Lattice parameter a and density of states near the Fermi level of crystals of the CsCl type that contain gold from calculation

Using SIESTA with WC, we calculated the lattice parameter a and density of states near the Fermi level of 7 crystals of the CsCl type that contain gold, and the results are collected in the table.

| crystal | a (Å) | DOS within 0.2 eV of the Fermi level (states/eV per atom) |
|---|---|---|
| LiAu | 3.07 | 0.25 |
| MgAu | 3.27 | 0.27 |
| AuPt | 3.19 | 0.79 |
| ZnAu | 3.14 | 0.23 |
| AgAu | 3.25 | 0.29 |
| TiAu | 3.23 | 1.25 |
| NiAu | 3.02 | 1.40 |

Values of lattice parameter a range from 3.02 Å for NiAu up to 3.27 Å for MgAu. Between lattice parameter a and density of states near the Fermi level, the table shows no evident link.